Values of mean nearest-neighbour distance and Drude plasma energy in elemental crystals

Calculations with SCAN, run in VASP 6.6.1, provide the mean nearest-neighbour distance and Drude plasma energy of the 11 elemental crystals below.

| crystal | mean nearest-neighbour distance (Å) | Drude plasma energy (eV) |
|---|---|---|
| Fe (hcp) | 2.370 | 7.000 |
| Ru (fcc) | 2.650 | 10.996 |
| Rh (fcc) | 2.672 | 10.407 |
| Mo (bcc) | 2.726 | 8.789 |
| W (bcc) | 2.731 | 8.078 |
| Pd (fcc) | 2.753 | 7.412 |
| Pt (fcc) | 2.755 | 9.290 |
| Ta (bcc) | 2.834 | 9.390 |
| Ag (fcc) | 2.883 | 9.372 |
| Au (fcc) | 2.891 | 9.101 |
| Pb (fcc) | 3.522 | 9.413 |

In these crystals, the mean nearest-neighbour distance does not follow the Drude plasma energy in any clear way. The 7 crystals that have the fcc structure have a mean Drude plasma energy of 9.427 eV, the others a mean of 8.314 eV. Compare Ta and Pb. Their Drude plasma energies almost agree, 9.390 eV against 9.413 eV, but their mean nearest-neighbour distances differ clearly, 2.834 Å against 3.522 Å. The table places Ru at the top in Drude plasma energy with 10.996 eV and Fe at the bottom with 7.000 eV.